### Overview of the calculated volume per atom and density of states near the Fermi level of crystals of space group I4/mmm

Calculations with optB88-vdW, carried out in CP2K, provided the volume per atom and density of states near the Fermi level of the 15 crystals of space group I4/mmm given in the table. The mean atomic mass depends only on the chemical formula and is therefore not a result of the calculations.

| crystal | volume per atom (Å³) | DOS within 0.2 eV of the Fermi level (states/eV per atom) | mean atomic mass (u) |
|---|---|---|---|
| Hf2Nb2C3 | 13.3 | 0.64 | 83 |
| HfAu2 | 18.6 | 0.52 | 191 |
| HfAl3 | 17.2 | 0.28 | 65 |
| SrPd2P2 | 18.1 | 0.39 | 72 |
| ZrAl3 | 17.5 | 0.26 | 43 |
| Sr2MoO4 | 14.4 | 0.37 | 48 |
| TiAl3 | 15.8 | 0.34 | 32 |
| CaPd2P2 | 17.1 | 0.38 | 63 |
| AuCl | 21.8 | 0.35 | 116 |
| BaAl4 | 24.1 | 0.26 | 49 |
| TaAu2 | 17.6 | 0.73 | 192 |
| BaMg2Si2 | 24.1 | 0.18 | 48 |
| AuPt2 | 16.5 | 1.34 | 196 |
| ZrGa3 | 17.9 | 0.29 | 75 |
| CaPt2P2 | 17.6 | 0.38 | 98 |

The mean atomic masses and densities of states near the Fermi level in the table are broadly correlated: crystals with a higher mean atomic mass mostly show a higher density of states near the Fermi level. An exception to this trend is AuCl: its mean atomic mass is higher than that of SrPd2P2 (116 u vs 72 u), yet its density of states near the Fermi level is lower (0.35 states/eV per atom vs 0.39 states/eV per atom). The 4 crystals that contain gold have a mean density of states near the Fermi level of 0.73 states/eV per atom, whereas the mean for the remaining crystals is 0.34 states/eV per atom. Descending the group in the series TiAl3 0.34 states/eV per atom, ZrAl3 0.26 states/eV per atom, HfAl3 0.28 states/eV per atom does not change the density of states near the Fermi level in a consistent direction. The density of states near the Fermi level is highest for AuPt2 (1.34 states/eV per atom) and lowest for BaMg2Si2 (0.18 states/eV per atom).